Computed formation energy, lattice parameter a and band gap for crystals of space group P3m1 that contain sulfur

Below are 10 crystals of space group P3m1 that contain sulfur with their formation energy, lattice parameter a and band gap. All values were calculated with PW91 using SIESTA 5.4.2. Calculations like these don't show whether all of these crystals can actually be made, and some of them exist only on paper.

| crystal | formation energy (eV/atom) | a (Å) | band gap (eV) |
|---|---|---|---|
| Mg4As2S | -0.6151 | 4.4617 | 0.0 |
| Hg6Te2SeS3 | -0.3287 | 4.3941 | 0.0 |
| Hg2SeS | -0.4024 | 4.3207 | 0.0 |
| Hg6SeS5 | -0.4420 | 4.2637 | 0.0 |
| CdHgTeS | -0.3608 | 4.4622 | 0.0 |
| Cd6SeS5 | -0.7177 | 4.2072 | 0.9 |
| Mg3TeSeS | -1.1990 | 4.3108 | 1.5 |
| MgCd2S3 | -1.0335 | 4.1295 | 1.7 |
| Zn6SeS5 | -0.8948 | 3.8714 | 1.7 |
| Mg3ZnS4 | -1.3911 | 4.0041 | 2.8 |

CdHgTeS comes out on top for lattice parameter a with 4.4622 Å, while Zn6SeS5 sits at the bottom with 3.8714 Å. Crystals with a larger lattice parameter a tend to have a smaller band gap. Compare Mg3TeSeS with Hg6SeS5. Although the lattice parameter a of Mg3TeSeS is larger (4.3108 Å against 4.2637 Å), its band gap is larger, at 1.5 eV against 0.0 eV.